Values of elastic constant C44, bulk modulus and longitudinal speed of sound for a set of crystals that contain barium

We look at 13 crystals that contain barium in this table. The columns hold the elastic constant C44, bulk modulus and longitudinal speed of sound. Every value was calculated with the chgnet package using CHGNet 0.3.0.

\begin{tabular}{lrrr}
\hline
crystal & C44 (GPa) & bulk modulus (GPa) & longitudinal speed of sound (km/s) \\
\hline
BaNbO3 (cubic perovskite) & 39.27 & 139.17 & 5.6 \\
Ba2VNiO6 (P4/mmm) & 57.02 & 119.15 & 5.5 \\
BaZrFe2O6 (R3) & 19.21 & 110.05 & 5.3 \\
Ba3PbO (Pm-3m) & 6.71 & 32.66 & 2.7 \\
BaCaMn2O6 (P4/mmm) & 48.54 & 106.04 & 5.1 \\
Ba2NbBiO6 (P4/mmm) & 17.68 & 115.62 & 4.9 \\
BaRuO3 (cubic perovskite) & 52.78 & 179.12 & 6.0 \\
Ba2BiSbO6 (P4/mmm) & 17.90 & 127.68 & 5.0 \\
Ba2TiO4 (I4/mmm) & 33.79 & 88.00 & 5.0 \\
Ba2ZrO4 (I4/mmm) & 34.70 & 100.03 & 5.2 \\
Ba2VBiO6 (P4/mmm) & 35.77 & 104.85 & 5.0 \\
Ba2HfO4 (I4/mmm) & 37.44 & 103.12 & 4.8 \\
Ba2PbO4 (I4/mmm) & 26.96 & 85.47 & 4.3 \\
\hline
\end{tabular}

In this set, BaRuO3 has the highest bulk modulus: 179.12 GPa. Ba3PbO lies at the other end, with 32.66 GPa. The bulk modulus and the longitudinal speed of sound tend to rise together in this table. A crystal with a higher bulk modulus will most often have a higher longitudinal speed of sound. A few may break the pattern.

The trend does not hold for every pair. Compare Ba2NbBiO6 with Ba2ZrO4. The bulk modulus of Ba2NbBiO6 is 115.62 GPa, that of Ba2ZrO4 is 100.03 GPa. But the longitudinal speed of sound of Ba2NbBiO6 is lower, at 4.9 km/s against 5.2 km/s. Take the series Ba2TiO4 88.00 GPa, Ba2ZrO4 100.03 GPa, Ba2HfO4 103.12 GPa. One element is swapped for the next one down its group. Each swap raises the bulk modulus.